For 14 crystals that contain fluorine, the refractive index, elastic constant C44 and Young's modulus were calculated with PBEsol, using VASP 6.6.1. The values are given in the table below.

| crystal | structure | long-wavelength refractive index | C44 (GPa) | Young's modulus (GPa) |
|---|---|---|---|---|
| HfNF | half-Heusler | 2.463 | 53 | 241.1 |
| CaIF | P4/nmm | 1.964 | 9 | 36.4 |
| SrClF | P4/nmm | 1.730 | 28 | 69.1 |
| Cs2IF | P4/mbm | 1.691 | 6 | 16.0 |
| CsF | CsCl type | 1.653 | 3 | 29.8 |
| CsF | rock salt | 1.554 | 8 | 28.8 |
| CsCaF3 | cubic perovskite | 1.549 | 23 | 74.6 |
| Cs2NaInF6 | Fm-3m | 1.542 | 22 | 53.1 |
| GaF3 | R-3c | 1.531 | 66 | 98.8 |
| CsGaF4 | I-4m2 | 1.450 | 9 | 19.5 |
| LiAsF6 | R-3 | 1.435 | 21 | 40.1 |
| NaF | rock salt | 1.372 | 27 | 79.7 |
| K2AlF5 | P4/mmm | 1.368 | 12 | 40.3 |
| NaPF6 | R-3 | 1.335 | 17 | 20.7 |

A higher elastic constant C44 tends to go with a higher Young's modulus in this table. This does not hold for CsGaF4 and CsF (CsCl type). The elastic constant C44 of CsGaF4 is higher (9 GPa against 3 GPa), but its Young's modulus is lower (19.5 GPa against 29.8 GPa). A further exception is given by NaPF6 and CaIF. The higher elastic constant C44 is found for NaPF6 (17 GPa against 9 GPa), yet its Young's modulus (20.7 GPa) is lower than that of CaIF (36.4 GPa). Of the crystals listed, HfNF has the highest Young's modulus, at 241.1 GPa, and Cs2IF the lowest, at 16.0 GPa.